Calculated band gap, effective electron mass and volume per atom of crystals of space group Ibam

Using VASP and PBE, we obtained the band gap, effective electron mass and volume per atom of 9 crystals of space group Ibam, listed in the table that follows. We include the mean atomic mass for reference. It is obtained from the formula, not computed. Compared with measurements, band gaps from PBE are usually on the small side. As usual for PBE, the calculated volumes are slightly larger than measured, and the densities correspondingly slightly lower.

```
crystal,band gap (eV),electron mass (mₑ),mean atomic mass (u),volume per atom (Å³)
Sr2I2O,3.30,0.303,89,33.04
Sr2SBr2,3.06,0.384,73,36.61
Sr2SeCl2,2.83,0.434,65,36.39
Sr2TeCl2,2.59,0.443,75,40.68
Na2ZnS2,2.37,0.249,35,21.58
ZnGeO3,2.32,0.323,37,14.37
Cs2CdAu4S4,2.10,0.486,118,29.15
KAuO5,1.78,1.378,45,17.66
K2NaGaP2,1.31,0.171,39,26.08
```

As a rule, though not a strict one, the volume per atom increases along with the mean atomic mass. Compare Cs2CdAu4S4 and Sr2SBr2. Cs2CdAu4S4 has the higher mean atomic mass, 118 u against 73 u, yet the volume per atom of Cs2CdAu4S4, at 29.15 Å³, is smaller than the 36.61 Å³ of Sr2SBr2. The 4 crystals that contain strontium have a mean volume per atom of 36.68 Å³, compared with 21.77 Å³ for the rest.